**Exercise: density of states near the Fermi level and work function for a set of films with (001) faces**

The density of states near the Fermi level and work function of 11 films with (001) faces appear in the table that follows. They come from calculations with r2SCAN, carried out in GPAW 26.7.0. The crystal structures had been relaxed beforehand with PBEsol.

```
crystal        crystal structure                     film  DOS within 0.2 eV of the Fermi level (states/eV per atom)  work function (eV)
YBi(001)               rock salt                   15.6 Å                                                      0.090               3.980
HfC(001)               rock salt                   13.8 Å                                                      0.111               4.121
TiC(001)                       –  13 Å, Ti at the surface                                                      0.128               4.575
CoNiMoB4(001)                  –  12 Å, Ni at the surface                                                      0.246               5.021
Au(001)                      fcc                   22.4 Å                                                      0.255               5.091
AlCu3Sn(001)                   –   8 Å, Sn at the surface                                                      0.286               4.442
MgAl2Cu(001)                Cmcm                   10.6 Å                                                      0.416               4.247
Li(001)                      fcc                    8.6 Å                                                      0.482               3.098
VWC2(001)                      –    8 Å, W at the surface                                                      0.532               4.336
AlMoGe(001)                    –   8 Å, Al at the surface                                                      0.716               3.370
IrO2(001)                 rutile                    7.9 Å                                                      0.733               4.972
```

Setting the work function against the density of states near the Fermi level, we find no consistent pattern in these crystals. A near match in work function between CoNiMoB4(001) and IrO2(001) (5.021 eV against 4.972 eV) does not carry over to the density of states near the Fermi level, which is 0.246 states/eV per atom for CoNiMoB4(001) and 0.733 states/eV per atom for IrO2(001).